**Calculated minimum direct gap and effective hole mass of crystals that contain tellurium**

Listed here are 17 crystals that contain tellurium together with their minimum direct gap and effective hole mass. The calculations used LAK as implemented in VASP. Before these calculations, all structures had been relaxed with PBEsol. The column of mean atomic mass is taken from the formulas alone.

```
crystal            mean atomic mass (u)  minimum direct gap (eV)  hole mass (mₑ)
LiTeH (Pmc2_1)                     45.2                      2.4            0.64
NaLiTe (Pnma)                      52.5                      3.5            0.56
Zn6TeS5 (P3m1)                     56.7                      1.0            0.33
Cd6TeS5 (P3m1)                     80.2                      0.3            0.33
Al2CdTe2Se2 (C2)                   82.8                      2.4            0.39
Mg3CdTe4 (Cm)                      87.0                      2.6            0.44
MgZn2Te3 (Imm2)                    89.6                      2.4            0.31
Y2Pd2SiTe (R3m)                    91.1                      0.8            0.21
In2TeS (Pmn2_1)                    97.3                      1.7            0.36
Ge4PbTe3Se2 (Cm)                  103.8                      0.5            0.07
Ba2Ag2TeC (P-6m2)                 105.0                      0.4            0.14
Cd5HgTe6 (P3m1)                   127.4                      0.8            0.20
MgPb4TeSe4 (R3m)                  129.7                      1.0            0.17
BiSbTe2Se (Cm)                    133.0                      0.4            0.07
Cd4Hg3Te6Se (Cm)                  135.4                      0.5            0.12
Pb5Te2Se2S (R3m)                  148.1                      1.0            0.14
CdPb3Te4 (R-3m)                   155.6                      1.2            0.23
```

Crystals with a larger effective hole mass mostly have a lower mean atomic mass. The trend does not hold for CdPb3Te4 and Ge4PbTe3Se2. Although the effective hole mass of CdPb3Te4 is larger (0.23 mₑ versus 0.07 mₑ), its mean atomic mass is higher (155.6 u versus 103.8 u).